This table collects 9 crystals of space group Cm together with their Fermi velocity, formation energy and density of states near the Fermi level. The values come from calculations with PBEsol, run in VASP. The mean atomic mass only depends on which atoms are in the formula, so it is not part of the calculated results.

```
crystal  mean atomic mass (u)  mean Fermi velocity (×10⁵ m/s)  formation energy (eV/atom)  DOS within 0.2 eV of the Fermi level (states/eV per atom)
MgIn2As                 82.22                             7.4                      -0.138                                                        0.2
ZnSnTe2                109.82                             7.9                      -0.222                                                        0.2
AlBSb2                  70.33                             8.1                       0.443                                                        0.3
Al2CoNi                 42.90                             3.4                      -0.525                                                        0.5
TaVH                    77.63                             4.5                      -0.175                                                        0.6
TiMoH                   48.27                             3.6                      -0.192                                                        0.7
NiPtRu2                113.98                             3.5                       0.053                                                        1.1
CoNiPd2                 82.62                             2.7                       0.048                                                        1.1
CoNiRu2                 79.94                             3.1                       0.133                                                        1.3
```

As a general tendency, the Fermi velocity is lower where the density of states near the Fermi level is higher. Here is one case that does not fit: the density of states near the Fermi level is 0.7 states/eV per atom for TiMoH and 0.5 states/eV per atom for Al2CoNi, while the Fermi velocity is 3.6 ×10⁵ m/s for TiMoH and 3.4 ×10⁵ m/s for Al2CoNi, so TiMoH has the higher Fermi velocity of the two. Of all the crystals in the table, AlBSb2 has the highest Fermi velocity, 8.1 ×10⁵ m/s, and CoNiPd2 has the lowest, 2.7 ×10⁵ m/s.